Computed formation energy and electronic permittivity of crystals that contain magnesium

The table below lists the formation energy and electronic permittivity of 10 crystals that contain magnesium, all calculated with r2SCAN in the unnamed code.

| crystal | structure | formation energy (eV/atom) | electronic relative permittivity |
|---|---|---|---|
| MgZn3Se2S2 | C2 | -1.07 | 5.37 |
| Ca2MgN2 | Cc | -0.86 | 5.99 |
| Mg2SiGeP4 | I-4 | -0.46 | 8.07 |
| Mg5CdTe6 | P31m | -0.98 | 5.27 |
| KMg2GaS4 | I-42m | -1.38 | 4.15 |
| Mg3ZnSe4 | P-43m | -1.30 | 4.70 |
| MgSe | wurtzite | -1.47 | 4.23 |
| Mg2InAgS4 | I-42m | -1.13 | 4.82 |
| MgCu2SiS4 | I-42m | -0.87 | 6.06 |
| MgSiP2 | I-42d | -0.53 | 7.71 |

The electronic permittivity ranges from 4.15 for KMg2GaS4 up to 8.07 for Mg2SiGeP4. On the whole, crystals with a higher electronic permittivity also have a higher formation energy, though the trend is not strict.

This does not hold for MgZn3Se2S2 and Mg5CdTe6. The electronic permittivity of MgZn3Se2S2 is higher (5.37 against 5.27), but its formation energy of -1.07 eV/atom is lower than the -0.98 eV/atom of Mg5CdTe6. The 3 crystals that contain silicon have a mean electronic permittivity of 7.28, compared with 4.93 for the rest.